Formation energy and net spin moment per atom for a set of crystals of space group P2/m

This entry collects calculated values of the formation energy and net spin moment per atom for 6 crystals of space group P2/m. All calculations were carried out in VASP at the PBE level.

```
crystal,formation energy (eV/atom),net moment per atom (μB)
MnFe2Ni3,-0.034,1.756
FeCoSn2,-0.025,0.386
Mn3NiAs8,-0.221,0.172
NaV2S4,-0.983,0.059
Zr4In5Fe2,-0.295,0.000
La3Mn2Sn7,-0.452,0.000
```

- Of the crystals listed, 3 contain iron. Their net spin moment per atom averages 0.714 μB, while the remaining crystals average 0.077 μB.
- Crystals with a higher formation energy tend, on the whole, to have a larger net spin moment per atom as well.
- An exception is Zr4In5Fe2 compared with NaV2S4: its formation energy is higher, −0.295 eV/atom against −0.983 eV/atom, yet its net spin moment per atom, 0.000 μB, is smaller than the 0.059 μB of NaV2S4.